Calculated change in volume per atom and maximum gap near the Fermi level of point defects in crystals that contain copper

The table below holds 9 point defects in crystals that contain copper. Its columns give the change in volume per atom and maximum gap near the Fermi level. The values come from calculations with PBEsol in the unnamed plane-wave code.

| crystal | crystal structure | defect | change in volume (%) | max. gap near the Fermi level (eV) |
|---|---|---|---|---|
| CuBSe2 | I-42d | 12.5% Bi | 4.5 | 0.81 |
| Cu2O | Pn-3m | 6.25% N | −0.1 | 0.54 |
| CuBS2 | I-42d | 10% Zn | 0.5 | 1.52 |
| TaCu3Te4 | P-43m | P-doped, cell of 32 atoms | −1.4 | 0.94 |
| CuCSN | R3m | Se-doped, cell of 32 atoms | 1.8 | 2.04 |
| AlCuSe2 | I-42d | Cd-doped, cell of 40 atoms | 2.7 | 0.77 |
| BaYCuS3 | Cmcm | Zn-doped, cell of 36 atoms | 0.5 | 1.06 |
| AlIn2Cu3O6 | C2/m | Pb-doped, cell of 36 atoms | 2.4 | 1.19 |
| GaCuTe2 | I-42d | 10% Ag | 1.1 | 0.32 |

The maximum gap near the Fermi level and the change in volume per atom show no clear relation in this table.